# Films that contain oxygen and their surface energy, net spin moment per atom and mean nearest-neighbour distance

The table lists 7 films that contain oxygen together with their surface energy, net spin moment per atom and mean nearest-neighbour distance, as calculated with LDA in VASP.

| crystal | crystal structure | film | surface energy (J/m²) | net moment per atom (μB) | mean nearest-neighbour distance (Å) |
|---|---|---|---|---|---|
| PrClO(100) | P4/nmm | 3.9 Å | 0.6 | 0.667 | 2.42 |
| Gd2O3(0001) | P-3m1 | 17.3 Å | 1.0 | 2.800 | 2.28 |
| LaNdO3(11-20) | P3m1 | 3.8 Å | 1.1 | 0.600 | 2.18 |
| MoSnO4(100) | Cmmm | 9.9 Å | 0.9 | 0.129 | 1.98 |
| NaFeO2(11-20) | R-3m | 8.6 Å | 1.4 | 0.422 | 1.95 |
| Li2CuO2(010) | Immm | 7.2 Å | 0.8 | 0.182 | 1.87 |
| RbFeMo2O8(10-10) | P-3m1 | 14.6 Å | 1.8 | 0.194 | 1.82 |

Gd2O3(0001) comes out on top for net spin moment per atom with 2.800 μB, while MoSnO4(100) sits at the bottom with 0.129 μB. On the whole, the mean nearest-neighbour distance follows the net spin moment per atom upward, although some crystals may not fit the trend. The trend does not hold for RbFeMo2O8(10-10) compared with MoSnO4(100). With 0.194 μB against 0.129 μB, RbFeMo2O8(10-10) has the larger net spin moment per atom, but its mean nearest-neighbour distance of 1.82 Å is smaller than that of MoSnO4(100), which is 1.98 Å.